### A computational survey of ionisation energy and band gap in films that contain oxygen

The ionisation energy and band gap of 10 films that contain oxygen were determined by PBE calculations in CP2K 2026.2 and are presented below. Structural relaxation preceded the present calculations and was carried out with PBEsol.

```
crystal         crystal structure    film  ionisation energy (eV)  band gap (eV)
Sr2ZrTiO6(100)               I4/m   5.6 Å                    5.39          3.612
Ta2O5(010)                   Pmmn  19.5 Å                    5.57          0.976
V2O5(010)                    Pmmn   5.8 Å                    6.62          1.621
YTaO4(100)                   P2_1  10.2 Å                    6.81          3.028
TiZnO3(11-20)                 R-3   7.6 Å                    6.95          2.979
Al2O3(100)                   C2/m  22.9 Å                    6.99          4.360
HfO2(001)                  P2_1/c   7.8 Å                    7.24          4.118
ZrTiO4(100)                    C2   7.3 Å                    7.61          3.082
HfSnO4(010)                  Cmmm   6.8 Å                    7.78          2.587
GeO2(100)                P4_2/mnm  11.1 Å                    8.47          1.895
```

A comparison of the band gap with the ionisation energy yields no discernible pattern across this set. Of all entries, Al2O3(100) shows the largest band gap, 4.360 eV, whereas the band gap of Ta2O5(010), 0.976 eV, is the smallest.